## Table of band gaps for crystals of four elements

These are calculated values, not measured ones: band gaps for 10 crystals of four elements, computed with PBE+D3(BJ) using Quantum ESPRESSO. These runs start from structures that had already been relaxed with PBEsol. The mean atomic mass is not a calculated result. It follows directly from the chemical formula.

| crystal | band gap (eV) | mean atomic mass (u) |
|---|---|---|
| RbK3Hg2O4 (Amm2) | 2.187 | 66.79 |
| Na6AsPS8 (P-4) | 1.673 | 31.27 |
| Li3Ag3BrCl5 (P3m1) | 1.563 | 50.13 |
| ZnCdSn2O6 (R3) | 1.303 | 51.12 |
| MgZnCd2Te4 (P222_1) | 1.249 | 103.11 |
| Si3GeSnC3 (Cm) | 0.000 | 38.95 |
| Ca3Ag3As2P (P-62m) | 0.000 | 69.41 |
| GaIn3Sb2As2 (P3m1) | 0.000 | 100.94 |
| Au2PbCO (Amm2) | 0.000 | 125.83 |
| Al4AsPN2 (P-42m) | 0.000 | 30.23 |

In this table the mean atomic mass and the band gap show no clear relation. Calculations of this kind do not show whether all of these crystals can be made, and some of them exist only on paper.